## Crystals that contain selenium: density and volume per atom

This log entry collects the density and volume per atom of 8 crystals that contain selenium, calculated at the PBEsol level in VASP 6.6.1. Unlike the other columns, the mean atomic mass was not obtained from the calculations. It follows from the formula.

| crystal | density (g/cm³) | volume per atom (Å³) | mean atomic mass (u) |
|---|---|---|---|
| InAgSe2 (P4/nmm) | 7.2 | 21.9 | 95.16 |
| Mg4CdTe4Se (R-3m) | 5.3 | 25.0 | 79.90 |
| Ge7Se4S3 (R3m) | 5.2 | 20.8 | 65.75 |
| Hg5TeSe4 (Imm2) | 8.0 | 30.1 | 144.64 |
| TaAsSe4 (Cmmm) | 6.6 | 24.1 | 95.29 |
| CsSeO4 (I4_1/amd) | 3.9 | 19.8 | 45.98 |
| Ba2CoSe2Cl2O6 (Pnnm) | 4.8 | 17.4 | 50.65 |
| ZrZnCu2Se4 (I-4) | 5.5 | 22.6 | 74.95 |

- Sorting by volume per atom roughly sorts by mean atomic mass as well, with a larger volume per atom usually meaning a higher mean atomic mass.
- Compared with InAgSe2, Mg4CdTe4Se has a larger volume per atom, 25.0 Å³ against 21.9 Å³, and nevertheless a lower mean atomic mass, 79.90 u against 95.16 u.
- Looking down the volume per atom column, the values run from 17.4 Å³ for Ba2CoSe2Cl2O6 to 30.1 Å³ for Hg5TeSe4.